### Computed volume per atom and formation energy for crystals of space group Amm2

Listed below are 7 crystals of space group Amm2 together with their volume per atom and formation energy, as calculated with LDA using CP2K 2026.2.

```json
[
  {"crystal": "InB5As6", "volume per atom (Å³)": 19.05, "formation energy (eV/atom)": 0.6220},
  {"crystal": "AlB5As6", "volume per atom (Å³)": 18.60, "formation energy (eV/atom)": 0.4996},
  {"crystal": "AlB5P6", "volume per atom (Å³)": 16.47, "formation energy (eV/atom)": 0.1404},
  {"crystal": "Fe4Te3S", "volume per atom (Å³)": 19.38, "formation energy (eV/atom)": -0.0959},
  {"crystal": "AlB5N6", "volume per atom (Å³)": 9.57, "formation energy (eV/atom)": -1.3052},
  {"crystal": "KYCu2O4", "volume per atom (Å³)": 12.72, "formation energy (eV/atom)": -1.7547},
  {"crystal": "La2I3Br3", "volume per atom (Å³)": 32.78, "formation energy (eV/atom)": -2.1921}
]
```

Of all entries, InB5As6 shows the highest formation energy and La2I3Br3 the lowest, with values of 0.6220 eV/atom and -2.1921 eV/atom. Knowing the volume per atom of a crystal in this table gives no clear indication of its formation energy. A mean formation energy of -0.0108 eV/atom is found for the 4 crystals that contain boron, compared with -1.3476 eV/atom for the rest.